### Densities of states near the Fermi level in a set of crystals that contain sulfur

The densities of states near the Fermi level shown for the following 6 crystals that contain sulfur were obtained by calculation, with PBEsol as the method and CP2K 2026.2 as the code. Structural relaxation was done beforehand, with r2SCAN+rVV10. The mean atomic mass is not a result of the calculations. It follows directly from the formula.

| crystal | mean atomic mass (u) | DOS within 0.2 eV of the Fermi level (states/eV per atom) |
|---|---|---|
| ReTeS (P-6m2) | 115.3 | 0.848 |
| NbMoSeS3 (Pm) | 60.7 | 0.488 |
| MnTeS (P-6m2) | 71.5 | 0.398 |
| MoSnSeS3 (Pm) | 65.0 | 0.332 |
| PtMoSeS3 (Pm) | 77.7 | 0.288 |
| PtWS4 (P-3m1) | 84.5 | 0.193 |

At 0.848 states/eV per atom, the density of states near the Fermi level of ReTeS is the highest in the set. At the other end is PtWS4, with 0.193 states/eV per atom. Knowing the mean atomic mass of a crystal here says little about its density of states near the Fermi level.